# Poisson's ratio, longitudinal speed of sound, Debye temperature and Young's modulus of crystals that contain sodium

We calculate the Poisson's ratio, longitudinal speed of sound, Debye temperature and Young's modulus of 11 crystals that contain sodium with MACE-MPA-0 in MACE 0.3.16, and the following table reports the results.

```
crystal,Poisson's ratio,longitudinal speed of sound (km/s),elastic Debye temperature (K),Young's modulus (GPa)
Na3TaS4 (P-43m),0.3281,2.32,113,7.0
Cs2Na2Sb2O5 (Cm),0.3232,2.45,142,15.5
NaGaSe2 (I-42d),0.3657,3.19,164,22.6
Na2In2SeO3 (Imm2),0.3369,4.02,258,51.7
Rb2NaTi2AgO6 (C2),0.3484,4.47,287,53.9
Na6SbAsO8 (P23),0.3598,4.50,286,38.3
NaInO (P4/mmm),0.2441,4.69,353,94.3
NaF (rock salt),0.2077,5.38,454,67.5
NaZr2BiO6 (R3),0.2813,5.59,422,145.2
Na2MgSiO4 (C222_1),0.2934,6.64,502,83.8
Na2NbSbO6 (P4/mmm),0.2452,8.00,659,251.8
```

- The table shows a general tendency for the Young's modulus to rise as the longitudinal speed of sound rises.
- Na6SbAsO8 and Na2In2SeO3 depart from the trend. With a longitudinal speed of sound of 4.50 km/s, Na6SbAsO8 exceeds Na2In2SeO3 (4.02 km/s), yet the Young's modulus of Na6SbAsO8, 38.3 GPa, is lower than that of Na2In2SeO3, 51.7 GPa.
- The Young's modulus spans a range from 7.0 GPa for Na3TaS4 to 251.8 GPa for Na2NbSbO6.

Whether every crystal considered here can be made lies beyond what such calculations show. A few exist only on paper.